### Results for point defects in crystals that contain gallium: density of states near the Fermi level and maximum atomic spin moment

We calculated the density of states near the Fermi level and maximum atomic spin moment of 7 point defects in crystals that contain gallium with r2SCAN, running the unnamed code, and the values are set out in the table below.

| crystal | crystal structure | defect | DOS within 0.4 eV of the Fermi level (states/eV per atom) | max. spin moment of an atom (μB) |
|---|---|---|---|---|
| MnGaGe | P4/nmm | Si-doped, cell of 24 atoms | 0.45 | 3.3 |
| Ga5Fe3Co8 | R-3m | Fe vacancy (site 1 of 2), cell of 47 atoms | 0.62 | 3.0 |
| GaFeCo2 | Heusler | Cd-doped, cell of 32 atoms | 0.53 | 3.0 |
| Ti2GaN | P6_3/mmc | Fe-doped, cell of 32 atoms | 0.42 | 2.9 |
| GaFe3 | Cu3Au type | Zn-doped, cell of 32 atoms | 0.48 | 2.6 |
| GaFe3Ge2 | P6/mmm | B interstitial, cell of 37 atoms | 0.46 | 2.4 |
| GaCo | CsCl type | Pb-doped, cell of 32 atoms | 0.48 | 0.9 |

No clear relation between the maximum atomic spin moment and the density of states near the Fermi level appeared in this table.